### Effective electron mass and formation energy across crystals of space group Amm2

This table covers 8 crystals of space group Amm2. Their effective electron mass and formation energy were calculated in GPAW 26.7.0 at the PBE level.

```json
[
  {"crystal": "BaSn2PbO6", "electron mass (mₑ)": 0.222, "formation energy (eV/atom)": -1.757},
  {"crystal": "MgZn3O4", "electron mass (mₑ)": 0.222, "formation energy (eV/atom)": -1.701},
  {"crystal": "Al12SbAsP10", "electron mass (mₑ)": 0.307, "formation energy (eV/atom)": -0.564},
  {"crystal": "ZrTiSn2O6", "electron mass (mₑ)": 0.328, "formation energy (eV/atom)": -2.340},
  {"crystal": "Hf2SnPbO6", "electron mass (mₑ)": 0.362, "formation energy (eV/atom)": -2.477},
  {"crystal": "Sr2ZrTiO6", "electron mass (mₑ)": 0.694, "formation energy (eV/atom)": -3.178},
  {"crystal": "ZrHf2SiO8", "electron mass (mₑ)": 1.114, "formation energy (eV/atom)": -3.011},
  {"crystal": "KTi2BiO6", "electron mass (mₑ)": 2.570, "formation energy (eV/atom)": -2.411}
]
```

Crystals with a higher formation energy tend to have a smaller effective electron mass. Despite a formation energy of -2.411 eV/atom, higher than the -3.178 eV/atom of Sr2ZrTiO6, KTi2BiO6 has an effective electron mass of 2.570 mₑ, which is larger than the 0.694 mₑ of Sr2ZrTiO6. The highest formation energy in the table belongs to Al12SbAsP10 (-0.564 eV/atom), the lowest to Sr2ZrTiO6 (-3.178 eV/atom).